Here are 13 sheets that contain selenium. For each one we give the layer spacing and mean nearest-neighbour distance, calculated with LDA in CP2K.

```
crystal,form,layer spacing (Å),mean nearest-neighbour distance (Å)
ScGe2SbSe5,"parallel, Se over a deeper Se",15.720,2.7081
Sc2GeTe2Se2,"parallel, Se over Te",14.223,2.6793
GeSb2Se4,"turned 180°, Se over Sb",12.871,2.7488
Sb2Te2Se,2 layers,9.674,2.9388
Ga2TeSe,2 layers,8.037,2.4786
Al2SeS,2 layers,7.925,2.3620
GaSe,3 layers,7.907,2.4275
GaTlSeS,2 layers,7.880,2.5012
MoTeSe,4 layers,6.657,2.5837
Mo4Te2SeS5,2 layers,6.481,2.4443
TiSe2,2 layers,5.898,2.5142
Ti2SeS3,2 layers,5.879,2.3877
NiSe,3 layers,5.181,2.3221
```

The largest mean nearest-neighbour distance belongs to Sb2Te2Se (2.9388 Å). The smallest mean nearest-neighbour distance belongs to NiSe (2.3221 Å). In most cases a larger layer spacing goes with a larger mean nearest-neighbour distance. The tendency does not always hold. For Al2SeS the layer spacing is 7.925 Å, for TiSe2 it is 5.898 Å. The mean nearest-neighbour distance of Al2SeS is 2.3620 Å, which is smaller than the 2.5142 Å of TiSe2.